## Results for crystals that contain arsenic, volume per atom and effective hole mass

The table lists 11 crystals that contain arsenic. For each, the volume per atom and effective hole mass come from PBE calculations run in VASP 6.6.1.

```
crystal     structure  volume per atom (Å³)  hole mass (mₑ)
Na3VAs2Cl2       Fmm2                 29.72           0.911
Al2SbAs            Cm                 26.72           0.187
Al3In3As5P       P3m1                 25.91           0.134
Al4Sb2AsP        Fmm2                 25.89           0.353
Al5Sb2AsP2         P1                 24.75           0.290
LiAsSe2            Cc                 22.65           0.662
Al7As3P4          R3m                 21.97           0.306
Al2Ga2AsP3       Fmm2                 21.51           0.247
BeSiAs2         I-42d                 19.36           0.218
Al3B3AsP5        Pmm2                 16.41           0.307
B4Sb2AsP           Pm                 15.44           0.253
```

The volume per atom is largest for Na3VAs2Cl2 (29.72 Å³) and smallest for B4Sb2AsP (15.44 Å³). The effective hole mass does not follow the volume per atom in any clear way in this set.

Calculations of this kind do not show whether all of these crystals can be made, and some of them exist only on paper.